Calculated ionisation energy, electron affinity and band gap of films with (001) faces

The table below gives the ionisation energy, electron affinity and band gap of 9 films with (001) faces, as calculated with r2SCAN in GPAW. Structural relaxation had been carried out beforehand with PBEsol.

```
crystal      crystal structure                    film  ionisation energy (eV)  electron affinity (eV)  band gap (eV)
TlHgSe(001)                  –  7 Å, Tl at the surface                     4.4                   3.668            0.7
PbSe(001)            rock salt                  12.3 Å                     4.5                   3.336            1.2
KHgSe(001)                   –   7 Å, K at the surface                     3.4                   2.142            1.2
AgCl(001)            rock salt                   8.2 Å                     5.5                   3.920            1.6
Ge(001)               P4_32_12         8.8 Å, H-capped                     5.3                   3.641            1.7
BiVO4(001)              I4_1/a                  11.6 Å                     7.5                   5.117            2.3
BaI2(001)                 Pnma                   5.3 Å                     7.1                   2.449            4.7
CsI(001)             rock salt                   7.6 Å                     5.7                   0.991            4.7
NaBH4(001)            P4_2/nmc                  14.5 Å                     7.1                   0.528            6.6
```

The highest ionisation energy in the table is found for BiVO4(001) (7.5 eV), and the lowest for KHgSe(001) (3.4 eV). A tendency can be seen for the ionisation energy to be higher where the band gap is larger. An exception is seen with BaI2(001) and BiVO4(001): BaI2(001) has the larger band gap (4.7 eV against 2.3 eV), yet its ionisation energy (7.1 eV) is lower than that of BiVO4(001) (7.5 eV). The mean ionisation energy is 4.1 eV among the 3 crystals that contain selenium and 6.4 eV among the others.